The table lists the defect formation energy and maximum gap near the Fermi level of 10 point defects in crystals that contain scandium. All values were calculated with PBEsol in VASP.

```
crystal	crystal structure	defect	defect formation energy (eV)	max. gap near the Fermi level (eV)
Sc2CdO4	spinel	Sc-on-Cd antisite, cell of 28 atoms	-3.6	3.11
ScInO3	R-3	In vacancy, cell of 39 atoms	8.7	3.10
ScZnGaO4	R3m	Zn vacancy, cell of 27 atoms	6.0	2.53
YSc2InO6	R3	In interstitial, cell of 41 atoms	6.2	1.46
Sc2InN3	Immm	O interstitial, +2.4% biaxial strain in the (001) plane, cell of 31 atoms	0.1	1.09
ScSbTe2Se	–	Te vacancy (next to 3 Sc), sheet, cell of 34 atoms	2.6	0.88
ScAlIn2N4	Cmmm	N vacancy (next to 1 Al, 4 In and 1 Sc), cell of 31 atoms	2.3	0.85
Sc6InN7	C2/m	In-on-Sc antisite (site 3 of 3), cell of 28 atoms	4.8	0.65
Sc3Ga2InN6	Cm	N vacancy (site 2 of 6), cell of 23 atoms	2.1	0.48
YScN2	P3m1	N vacancy (site 1 of 6), cell of 35 atoms	3.3	0.34
```

In this table, knowing the maximum gap near the Fermi level does not tell us much about the defect formation energy.